### Crystals with the half-Heusler structure that contain antimony compared by density and lattice parameter a

We use Quantum ESPRESSO 7.5 to calculate, with WC, the density and lattice parameter a of 7 crystals with the half-Heusler structure that contain antimony. The table collects the results. The mean atomic mass does not come from the calculations. It follows from the formula.

```
crystal  mean atomic mass (u)  density (g/cm³)  a (Å)
TaFeSb                    120             11.6   5.90
MnPdSb                     94              8.1   6.14
TiCoSb                     76              7.7   5.82
MnCuSb                     80              7.4   5.99
ScPdSb                     91              7.3   6.30
YNiSb                      90              7.2   6.28
ScNiSb                     75              6.8   6.04
```

- The density is highest for TaFeSb and lowest for ScNiSb: 11.6 g/cm³ against 6.8 g/cm³.
- Crystals with a higher mean atomic mass mostly have a higher density as well.
- ScPdSb and TiCoSb break the tendency. The mean atomic mass is higher for ScPdSb (91 u, against 76 u), while the density is lower for ScPdSb (7.3 g/cm³, against 7.7 g/cm³).
- ScPdSb has heavier atoms, yet it is the less dense of the two. The reason is that its atoms take up more room, 20.84 Å³ against 16.42 Å³ for TiCoSb. Density is the mean atomic mass divided by the volume per atom, so the extra volume outweighs the extra mass.